Each of the 11 crystals of space group Pmmm that contain aluminium in this table comes with its lattice parameter b, density of states near the Fermi level, volume per atom and density, as calculated with PBE in SIESTA 5.4.2.

| crystal | b (Å) | DOS within 0.2 eV of the Fermi level (states/eV per atom) | volume per atom (Å³) | density (g/cm³) |
|---|---|---|---|---|
| AlInBi2 | 5.4739 | 0.4 | 28.925 | 8.034 |
| Ta2AlAg | 4.2746 | 0.6 | 17.289 | 11.928 |
| TiTaAl2 | 4.1101 | 0.7 | 16.531 | 7.101 |
| Ti2TaAl3 | 4.1065 | 0.7 | 16.497 | 6.000 |
| Ta2AlIr | 4.0783 | 0.6 | 16.354 | 14.751 |
| Ta2AlCu | 4.0237 | 0.5 | 15.985 | 11.750 |
| Ta2AlCo | 3.8926 | 0.9 | 15.427 | 12.051 |
| Al4NiCu2Ag | 5.8403 | 0.2 | 13.902 | 5.996 |
| TiAlCoIr | 4.0391 | 0.6 | 13.623 | 9.934 |
| Al4NiCu2Pt | 5.9170 | 0.2 | 13.352 | 7.598 |
| Al4NiCu2Ir | 5.9552 | 0.3 | 13.233 | 7.622 |

No crystal in the table exceeds the lattice parameter b of Al4NiCu2Ir, at 5.9552 Å, and none falls below that of Ta2AlCo, at 3.8926 Å. A higher density of states near the Fermi level mostly comes with a smaller lattice parameter b.

Compare TiTaAl2 with Ta2AlCu. TiTaAl2 has a higher density of states near the Fermi level, 0.7 states/eV per atom against 0.5 states/eV per atom, and still its lattice parameter b, at 4.1101 Å, is larger than that of Ta2AlCu, at 4.0237 Å. The 3 crystals that contain nickel have a mean lattice parameter b of 5.9042 Å, compared with 4.2499 Å for the rest.